For 15 crystals that contain oxygen, the net spin moment per atom, band gap and volume per atom were calculated with PBE, using VASP 6.6.1. The results are given in the table below.

```
crystal	net moment per atom (μB)	band gap (eV)	volume per atom (Å³)
LiMnPO4 (R-3)	0.714	1.82	12.2
Li2TaMn3O8 (C2/m)	0.283	0.00	11.1
Mn3CrO8 (C2/m)	0.087	0.00	9.4
CeGd2O3 (I-4m2)	2.817	0.00	19.9
CaHfFe2O6 (R32)	0.599	0.00	10.7
HfTi2VO8 (Cmm2)	0.083	0.00	11.0
Cr2NiO4 (spinel)	0.571	0.00	10.4
Ba2MnSnO6 (P4/mmm)	0.300	0.00	13.5
MnZnSn2O6 (R3)	0.499	0.00	12.2
Hf2TiVO8 (P2/m)	0.083	0.00	11.5
Mn4ZnO8 (C2/m)	0.148	0.00	11.4
ScFeAu2O4 (P-3m1)	0.610	0.00	13.5
V2O3 (Ia-3)	0.800	0.00	10.4
FeNiO2 (Imma)	1.500	0.00	9.8
Sr2CoReO6 (I4/m)	0.200	0.00	12.6
```

In this set of crystals, the volume per atom does not follow the band gap in any recognizable way. Among these crystals, the volume per atom of CeGd2O3 is the largest, at 19.9 Å³. That of Mn3CrO8 is the smallest, at 9.4 Å³. The band gaps from PBE are, in general, underestimates of the measured values. Calculations of this sort leave open whether all these crystals can be made. Some of them have so far existed only on paper.